Calculations with r2SCAN+D3(BJ) in the unnamed plane-wave code gave the density and effective electron mass shown below for 13 crystals that contain chlorine. The column for mean atomic mass follows directly from each formula and involves no calculation of the crystal.

| crystal | structure | density (g/cm³) | electron mass (mₑ) | mean atomic mass (u) |
|---|---|---|---|---|
| CdCl2 | R-3m | 4.086 | 0.38 | 61.10 |
| CdCl2 | P-4m2 | 3.624 | 0.37 | 61.10 |
| Cu2GeCl6 | R-3 | 3.610 | 0.39 | 45.82 |
| Na6CdCl8 | Fm-3m | 2.594 | 0.51 | 35.60 |
| LiCuCl2 | R-3m | 3.627 | 0.40 | 35.35 |
| As2H2C9S2Cl2 | P-1 | 2.422 | 2.91 | 23.23 |
| PbH9C3Cl | P2_1/m | 2.922 | 0.71 | 20.55 |
| TeH5C9ClO | P-1 | 2.371 | 3.01 | 17.19 |
| PtH12C12N2Cl4 | P-1 | 2.439 | 0.93 | 16.81 |
| SnH9C3Cl | P2_1/m | 2.045 | 0.58 | 14.23 |
| PdH12C12N2Cl4 | P-1 | 2.034 | 1.02 | 13.95 |
| ZnH10C10N2Cl4 | P2_1/c | 1.842 | 4.30 | 13.53 |
| SiH9C3Cl | P2_1/m | 1.188 | 0.54 | 7.76 |

The effective electron mass ranges from 0.37 mₑ for CdCl2 (P-4m2) to 4.30 mₑ for ZnH10C10N2Cl4. Sorting by effective electron mass shows a tendency: a larger effective electron mass is usually paired with a lower density. The tendency does not hold for As2H2C9S2Cl2 and SiH9C3Cl. Although As2H2C9S2Cl2 has the larger effective electron mass, 2.91 mₑ against 0.54 mₑ, its density of 2.422 g/cm³ is higher than the 1.188 g/cm³ of SiH9C3Cl. For the 8 crystals that contain carbon, the mean effective electron mass is 1.75 mₑ, compared with 0.41 mₑ for the others.

These calculations do not show whether all of these crystals can be made. Some exist only on paper.